# Density of states near the Fermi level, Drude plasma energy, Fermi velocity and mean nearest-neighbour distance for a set of crystals with the bcc structure

The following 6 crystals with the bcc structure are listed with their density of states near the Fermi level, Drude plasma energy, Fermi velocity and mean nearest-neighbour distance, as calculated with r2SCAN in the program VASP 6.6.1.

```json
[
  {"crystal": "Tl", "DOS within 0.2 eV of the Fermi level (states/eV per atom)": 0.5, "Drude plasma energy (eV)": 8.4, "mean Fermi velocity (×10⁵ m/s)": 12.580, "mean nearest-neighbour distance (Å)": 3.390},
  {"crystal": "Pb", "DOS within 0.2 eV of the Fermi level (states/eV per atom)": 0.6, "Drude plasma energy (eV)": 9.8, "mean Fermi velocity (×10⁵ m/s)": 13.617, "mean nearest-neighbour distance (Å)": 3.421},
  {"crystal": "Cr", "DOS within 0.2 eV of the Fermi level (states/eV per atom)": 0.6, "Drude plasma energy (eV)": 7.2, "mean Fermi velocity (×10⁵ m/s)": 5.709, "mean nearest-neighbour distance (Å)": 2.442},
  {"crystal": "K", "DOS within 0.2 eV of the Fermi level (states/eV per atom)": 0.7, "Drude plasma energy (eV)": 4.3, "mean Fermi velocity (×10⁵ m/s)": 8.991, "mean nearest-neighbour distance (Å)": 4.630},
  {"crystal": "Fe", "DOS within 0.2 eV of the Fermi level (states/eV per atom)": 0.7, "Drude plasma energy (eV)": 7.0, "mean Fermi velocity (×10⁵ m/s)": 4.411, "mean nearest-neighbour distance (Å)": 2.477},
  {"crystal": "La", "DOS within 0.2 eV of the Fermi level (states/eV per atom)": 2.7, "Drude plasma energy (eV)": 5.1, "mean Fermi velocity (×10⁵ m/s)": 2.929, "mean nearest-neighbour distance (Å)": 3.686}
]
```

The highest Drude plasma energy in the table belongs to Pb (9.8 eV), the lowest to K (4.3 eV). Crystals with a higher Drude plasma energy tend to have a lower density of states near the Fermi level. One counterexample is Pb, whose Drude plasma energy of 9.8 eV is higher than that of Tl (8.4 eV), although its density of states near the Fermi level, 0.6 states/eV per atom, is higher than the 0.5 states/eV per atom of Tl.